# Poisson's ratio, longitudinal speed of sound and elastic constant C13 of crystals of space group R3m that contain oxygen

For this table I ran Quantum ESPRESSO with PBEsol on 15 crystals of space group R3m that contain oxygen and took their Poisson's ratio, longitudinal speed of sound and elastic constant C13 from the output.

<table>
<tr><th>crystal</th><th>Poisson's ratio</th><th>longitudinal speed of sound (km/s)</th><th>C13 (GPa)</th></tr>
<tr><td>LiHO</td><td>0.29</td><td>6.9</td><td>17.8</td></tr>
<tr><td>HfGeO3</td><td>0.33</td><td>5.2</td><td>84.7</td></tr>
<tr><td>CsBrO3</td><td>0.25</td><td>2.7</td><td>9.7</td></tr>
<tr><td>AgCNO</td><td>0.44</td><td>2.9</td><td>29.1</td></tr>
<tr><td>MgCdO2</td><td>0.38</td><td>5.4</td><td>79.5</td></tr>
<tr><td>Sc2CdO4</td><td>0.40</td><td>6.4</td><td>101.7</td></tr>
<tr><td>Rb2IBrO6</td><td>0.22</td><td>3.1</td><td>12.3</td></tr>
<tr><td>K2IBrO6</td><td>0.22</td><td>3.4</td><td>13.7</td></tr>
<tr><td>CsNO3</td><td>0.33</td><td>2.5</td><td>10.8</td></tr>
<tr><td>InAsO3</td><td>0.37</td><td>4.7</td><td>47.7</td></tr>
<tr><td>AlGaO3</td><td>0.30</td><td>8.4</td><td>108.3</td></tr>
<tr><td>TlNO3</td><td>0.37</td><td>2.2</td><td>15.2</td></tr>
<tr><td>CsClO3</td><td>0.27</td><td>2.7</td><td>10.3</td></tr>
<tr><td>Sc2ZnO4</td><td>0.34</td><td>7.5</td><td>98.3</td></tr>
<tr><td>ScInO3</td><td>0.34</td><td>6.7</td><td>88.4</td></tr>
</table>

I get the highest elastic constant C13 for AlGaO3 (108.3 GPa) and the lowest elastic constant C13 for CsBrO3 (9.7 GPa). I see a general trend: a higher longitudinal speed of sound usually comes with a higher elastic constant C13.

Compare LiHO with HfGeO3. The longitudinal speed of sound of LiHO is 6.9 km/s, that of HfGeO3 5.2 km/s, but the elastic constant C13 of LiHO, 17.8 GPa, is lower than that of HfGeO3, 84.7 GPa. A further case is CsBrO3 compared with TlNO3. With 2.7 km/s against 2.2 km/s, CsBrO3 has a higher longitudinal speed of sound, though its elastic constant C13 is lower, at 9.7 GPa for CsBrO3 and 15.2 GPa for TlNO3.

Keep in mind that a calculation like this does not show whether each crystal can be made, and a few exist only on paper.